Data set of Poisson's ratio and elastic constant C44 for crystals that contain oxygen

The Poisson's ratio and elastic constant C44 given here for 9 crystals that contain oxygen were obtained by calculation, using MACE-MPA-0 as implemented in MACE.

| crystal | Poisson's ratio | C44 (GPa) |
|---|---|---|
| BaYAu2O5 (P4/mmm) | 0.37 | 10.61 |
| La3Al2CoO9 (P4/mmm) | 0.26 | 111.55 |
| Mg6SnO7 (R-3m) | 0.31 | 28.93 |
| MgCdO2 (R3m) | 0.35 | 23.67 |
| Ba2NbAlO6 (P4/mmm) | 0.24 | 107.43 |
| SnSiO4 (P-3m1) | 0.42 | 3.58 |
| Zn2CdCu2O5 (R3m) | 0.40 | 18.29 |
| Hf2GeO6 (P-3m1) | 0.32 | 180.80 |
| MgGa4CdO8 (R3m) | 0.34 | 48.84 |

- The highest Poisson's ratio in the table belongs to SnSiO4, at 0.42. The lowest belongs to Ba2NbAlO6, at 0.24.
- In most cases, a crystal whose elastic constant C44 is higher has a Poisson's ratio that is lower, although there are exceptions.
- Compare Hf2GeO6 with Ba2NbAlO6. Although Hf2GeO6 has the higher elastic constant C44 (180.80 GPa, against 107.43 GPa for Ba2NbAlO6), its Poisson's ratio of 0.32 is higher than the 0.24 of Ba2NbAlO6.

These results do not tell whether every crystal listed can actually be made. Some are known only from calculations.